What follows is a table of mean nearest-neighbour distance, density and formation energy for 19 crystals that contain rhodium, computed with UPET at the PET-OMat-S level. No calculation is needed for the mean atomic mass, which is obtained from the composition given by the formula.

| crystal | mean atomic mass (u) | mean nearest-neighbour distance (Å) | density (g/cm³) | formation energy (eV/atom) |
|---|---|---|---|---|
| Al2NiRh (C2/m) | 53.89 | 2.521 | 6.64 | -0.57 |
| Al2CuRh (P4mm) | 55.10 | 2.535 | 6.54 | -0.50 |
| NiRh2S4 (spinel) | 56.11 | 2.248 | 5.68 | -0.48 |
| Ti3Rh (Cu3Au type) | 61.63 | 2.827 | 6.41 | -0.30 |
| CoNi2Cu2Rh (Pmm2) | 67.72 | 2.489 | 9.55 | 0.09 |
| BaRh2B2 (I4/mmm) | 72.95 | 2.385 | 6.78 | -0.48 |
| Ta2Al5Rh (P4/mmm) | 74.97 | 2.720 | 7.80 | -0.27 |
| AlGaCu2Rh2Ru2 (P4mm) | 78.97 | 2.573 | 9.79 | -0.19 |
| FeNiPdRh (Pmmm) | 80.97 | 2.616 | 10.16 | -0.03 |
| Al6Pt3Rh (P3m1) | 85.00 | 2.526 | 8.77 | -0.96 |
| Al2RhIr (P4/mmm) | 87.27 | 2.605 | 10.65 | -1.02 |
| Mn3Rh3Sn2 (P4mm) | 88.87 | 2.675 | 9.52 | -0.14 |
| YRh2ReSi2 (Cmmm) | 89.52 | 2.554 | 9.04 | -0.73 |
| Rh9Mo (P-6m2) | 102.21 | 2.689 | 11.91 | -0.02 |
| LaRhAs (I4_1md) | 105.58 | 2.721 | 7.85 | -1.13 |
| MnRhSb6 (C2/m) | 111.05 | 2.637 | 7.15 | -0.19 |
| TaRh (P4/nmm) | 141.93 | 2.634 | 14.43 | -0.42 |
| RhW (P4/mmm) | 143.38 | 2.756 | 15.93 | -0.16 |
| RhIrW2 (Pmma) | 165.70 | 2.728 | 18.27 | -0.25 |

The density ranges from 5.68 g/cm³ for NiRh2S4 up to 18.27 g/cm³ for RhIrW2. The mean atomic masses and densities in the table broadly rise together, so that a crystal with a higher mean atomic mass usually also has a higher density. An example that runs the other way is MnRhSb6, whose mean atomic mass of 111.05 u is higher than the 78.97 u of AlGaCu2Rh2Ru2, while its density, 7.15 g/cm³, is lower than the 9.79 g/cm³ found for AlGaCu2Rh2Ru2. Although the atoms of MnRhSb6 are heavier on average than those of AlGaCu2Rh2Ru2, MnRhSb6 has the lower density. Density is the mean atomic mass divided by the volume per atom, and the volume per atom of MnRhSb6, 25.8 Å³, is larger than the 13.4 Å³ of AlGaCu2Rh2Ru2, which is enough to explain the result.